# Results for crystals of space group Amm2: volume per atom, formation energy and density

Each row gives the calculated volume per atom, formation energy and density for one of 10 crystals of space group Amm2. The calculations used r2SCAN, run in VASP.

| crystal | volume per atom (Å³) | formation energy (eV/atom) | density (g/cm³) |
|---|---|---|---|
| Ga4Sb3As | 27.329 | -0.2585 | 5.462 |
| Sc2AlGaAs4 | 25.672 | -0.7413 | 3.932 |
| In4Au4SnSb3 | 25.034 | -0.1191 | 9.569 |
| AlGa3BiAs3 | 24.919 | -0.3283 | 5.580 |
| Al2InBSb2As2 | 24.681 | -0.0479 | 4.819 |
| Pd5PtGe3 | 15.188 | -0.5209 | 11.481 |
| ZrTi2WSi8 | 14.746 | -0.3878 | 5.588 |
| NiPtGe | 13.769 | -0.3275 | 13.122 |
| Ba2SrTi3O9 | 12.635 | -3.4652 | 5.694 |
| CrW2CN2 | 9.623 | -0.3184 | 13.222 |

A larger volume per atom generally goes with a lower density. The trend does not hold for In4Au4SnSb3 against Al2InBSb2As2. Although In4Au4SnSb3 has a larger volume per atom, 25.034 Å³ compared with 24.681 Å³, its density of 9.569 g/cm³ is higher than the 4.819 g/cm³ of Al2InBSb2As2.

The higher density of In4Au4SnSb3 follows from its heavier atoms, 144 u on average against 72 u for Al2InBSb2As2. This outweighs its larger volume per atom, since density is mean atomic mass divided by volume per atom. In4Au4SnSb3 and Al2InBSb2As2 have nearly the same volume per atom, 25.034 Å³ and 24.681 Å³, but clearly different densities, 9.569 g/cm³ and 4.819 g/cm³. Dividing the table by whether the crystals contain arsenic gives 4 crystals with a mean volume per atom of 25.650 Å³ and a remainder with a mean of 15.166 Å³. Ga4Sb3As shows the largest volume per atom of the set, 27.329 Å³, and CrW2CN2 the smallest, 9.623 Å³.